The following table collects calculated density of states near the Fermi level, distance to the site's neighbours and change in volume per atom for 8 phosphorus-doped crystals that contain tin. We obtain them with PBE in the unnamed code.

```
crystal	crystal structure	defect	DOS within 0.4 eV of the Fermi level (states/eV per atom)	mean distance to neighbours (Å)	change in volume (%)
Si3GeSn2C4	P3m1	P-doped, cell of 40 atoms	0.11	2.44	2.827
Si2Ge5Sn	P3m1	P-doped, cell of 32 atoms	0.13	2.45	-1.730
Si4Ge2SnC3	R3m	P-doped, cell of 40 atoms	0.15	2.26	-1.123
GeSn7	P-43m	P-doped, cell of 32 atoms	0.16	2.70	0.051
Si5Ge3SnC3	Cm	P-doped, cell of 24 atoms	0.17	2.30	-1.540
Si5Sn2Pb	Cm	P-doped, cell of 32 atoms	0.17	2.44	-2.800
GeSn2C	P-4m2	P-doped, cell of 32 atoms	0.19	2.58	-0.405
Mn3SnN	R-3m	P-doped, cell of 30 atoms	0.68	2.24	4.830
```

The data give no clear link between the change in volume per atom and the distance to the site's neighbours. Of all entries, P-doped Mn3SnN has the largest change in volume per atom, at 4.830 %, and P-doped Si5Sn2Pb the smallest change in volume per atom, at -2.800 %.